**Density of states near the Fermi level, distance to the site's neighbours and change in volume per atom of point defects in crystals that contain lithium**

Below are density of states near the Fermi level, distance to the site's neighbours and change in volume per atom of 9 point defects in crystals that contain lithium. They come from r2SCAN calculations run in VASP.

```
crystal    crystal structure                      defect  DOS within 0.4 eV of the Fermi level (states/eV per atom)  mean distance to neighbours (Å)  change in volume (%)
Ba2LiOsO6              Fm-3m                     4.17% S                                                      0.507                             2.26                   3.4
LiCo6P4                P-6m2                      25% Te                                                      0.616                             2.46                  10.6
LiGa2Ir              Heusler  Ge-doped, cell of 32 atoms                                                      0.365                             2.59                   0.3
LiPd2Ge              Heusler                      25% Al                                                      0.427                             2.60                  -0.5
LiFeP                 P4/nmm                      25% Cu                                                      0.531                             2.68                  -4.1
LiZn3               P6_3/mmc  Ga-doped, cell of 24 atoms                                                      0.207                             2.74                   1.3
LiMgPdSn               F-43m                    12.5% In                                                      0.241                             2.80                   0.8
LiAu3             Cu3Au type                      25% Pd                                                      0.277                             2.88                   1.2
LiHg               CsCl type  Pb-doped, cell of 32 atoms                                                      0.297                             2.91                   1.9
```

LiCo6P4 with 25% Te has the highest density of states near the Fermi level in the table, at 0.616 states/eV per atom. Ga-doped LiZn3 has the lowest, at 0.207 states/eV per atom. On the whole, the density of states near the Fermi level drops as the distance to the site's neighbours rises. Pb-doped LiHg and Ga-doped LiZn3 go against the tendency. The distance to the site's neighbours is larger for Pb-doped LiHg, at 2.91 Å against 2.74 Å. Its density of states near the Fermi level is still higher, at 0.297 states/eV per atom against 0.207 states/eV per atom.